## Calculated ionisation energy, electron affinity and band gap of films with (100) faces

The table lists the ionisation energy, electron affinity and band gap of 10 films with (100) faces, calculated with PBE+D4 in CP2K. All structures had first been relaxed, using PBE.

| crystal | crystal structure | film | ionisation energy (eV) | electron affinity (eV) | band gap (eV) |
|---|---|---|---|---|---|
| Cd3Br4F2(100) | I4/mmm | 16.2 Å | 7.25 | 5.445 | 1.8 |
| LuInO3(100) | C2/m | 11.7 Å | 6.17 | 4.239 | 1.9 |
| Zn5Se3S2(100) | I-4m2 | 4.0 Å | 5.75 | 3.153 | 2.6 |
| Al2InAs2P(100) | Imm2 | 4.1 Å | 5.68 | 3.744 | 1.9 |
| BiSb2I2Br(100) | P2_1 | 8.7 Å | 5.35 | 4.177 | 1.2 |
| Ga5As2P3(100) | I-4m2 | 5.9 Å | 5.24 | 4.878 | 0.4 |
| Cd5Te2S3(100) | I-4m2 | 6.6 Å | 5.13 | 4.019 | 1.1 |
| In2SbAs(100) | Pmn2_1 | 4.5 Å | 4.91 | 3.661 | 1.2 |
| CsRbGa2S4(100) | C2 | 7.1 Å | 4.48 | 1.732 | 2.8 |
| Sr4As2O(100) | I4/mmm | 9.7 Å | 2.56 | 1.991 | 0.6 |

The largest electron affinity in the table belongs to Cd3Br4F2(100), 5.445 eV, the smallest to CsRbGa2S4(100), 1.732 eV. A higher ionisation energy tends to go with a larger electron affinity. Zn5Se3S2(100) and Ga5As2P3(100) run against this: Zn5Se3S2(100) has the higher ionisation energy (5.75 eV against 5.24 eV), yet its electron affinity is smaller (3.153 eV against 4.878 eV). The mean electron affinity is 2.968 eV among the 3 crystals that contain sulfur and 4.019 eV among the rest.